For 7 crystals that contain sulfur, the effective electron mass and band gap were calculated in SIESTA at the PBEsol level and are listed below. Mean atomic mass in the table comes from the chemical formula, not from the calculations. Not all of these crystals are known to be makeable. Calculations of this kind do not settle the question, and some exist only on paper.

```
crystal	structure	electron mass (mₑ)	band gap (eV)	mean atomic mass (u)
BaNa4S2Cl2	P4/mmm	0.4	2.3	40.5
Ba2LaAg5S6	C2/m	0.5	1.2	81.8
AlInAu2S4	P222_1	0.2	0.7	83.0
Au3PS4	Pmn2_1	0.5	0.9	93.8
Pt4TeS7	R3m	0.4	0.8	94.4
AgAuS	Cmcm	0.1	0.5	112.3
AuBiS2	P-6m2	0.4	0.7	117.5
```

By and large, mean atomic mass decreases as band gap increases across these crystals. One exception: Pt4TeS7 has the larger band gap (0.8 eV against 0.7 eV for AlInAu2S4), yet its mean atomic mass (94.4 u) is higher than that of AlInAu2S4 (83.0 u). Mean band gap: 0.7 eV for the 4 crystals that contain gold, 1.4 eV for all others. The largest band gap in the table belongs to BaNa4S2Cl2 (2.3 eV), the smallest to AgAuS (0.5 eV).